Density of states near the Fermi level, volume per atom and lattice parameter c, calculated for crystals of space group R3

We calculated density of states near the Fermi level, volume per atom and lattice parameter c for 10 crystals of space group R3 with rVV10, running the unnamed code. The values follow. The mean atomic masses are fixed by the formulas and were not calculated.

```
crystal    mean atomic mass (u)  DOS within 0.2 eV of the Fermi level (states/eV per atom)  volume per atom (Å³)    c (Å)
Sn3Te5Se                 119.23                                                       0.58                 31.74  17.1102
Hf3Te5Se                 139.16                                                       0.21                 30.64  20.1565
Zr3Te5Se                 110.07                                                       0.28                 30.63  20.1303
Mn2SbPSe6                 73.64                                                       0.37                 24.28  19.5514
InAgTcCl6                 59.15                                                       0.85                 23.87  15.9993
AgAuTcCl6                 68.28                                                       1.04                 22.81  17.1002
LiAgTcCl6                 47.17                                                       1.21                 22.13  17.4000
Nb3SeS5                   57.55                                                       0.65                 20.39  18.0156
Ti3SeS5                   42.54                                                       0.17                 20.10  17.4371
Ti2PbBiO6                 60.79                                                       0.33                 15.16  19.2962
```

Of all entries, LiAgTcCl6 has the highest density of states near the Fermi level (1.21 states/eV per atom) and Ti3SeS5 the lowest (0.17 states/eV per atom). Broadly, lattice parameter c falls as density of states near the Fermi level rises. Mn2SbPSe6 and Ti3SeS5 go against this tendency. The density of states near the Fermi level of Mn2SbPSe6 is 0.37 states/eV per atom and that of Ti3SeS5 is 0.17 states/eV per atom, but the lattice parameter c of Mn2SbPSe6, 19.5514 Å, is larger than that of Ti3SeS5, 17.4371 Å.